### Calculated values: elastic constant C11, estimated Vickers hardness and mean nearest-neighbour distance of crystals with the zinc-blende structure

All values below are calculated results, not measurements: elastic constant C11, estimated Vickers hardness and mean nearest-neighbour distance of 7 crystals with the zinc-blende structure, obtained with r2SCAN using GPAW.

```
crystal  C11 (GPa)  estimated Vickers hardness (GPa)  mean nearest-neighbour distance (Å)
BP          361.22                              26.2                                1.965
AlP         138.82                               7.8                                2.373
SiGe        148.01                               9.5                                2.406
AlAs        117.04                               6.8                                2.461
SiSn        104.61                               6.4                                2.605
GeSn         90.26                               5.5                                2.650
AlSb         86.42                               4.9                                2.672
```

In most cases, the crystal with the higher estimated Vickers hardness has the smaller mean nearest-neighbour distance. The tendency breaks for SiGe and AlP. Although the estimated Vickers hardness of SiGe (9.5 GPa) is higher than that of AlP (7.8 GPa), the mean nearest-neighbour distance of SiGe (2.406 Å) is larger than that of AlP (2.373 Å). The mean nearest-neighbour distance of AlSb is the largest in the set (2.672 Å), and that of BP is the smallest (1.965 Å).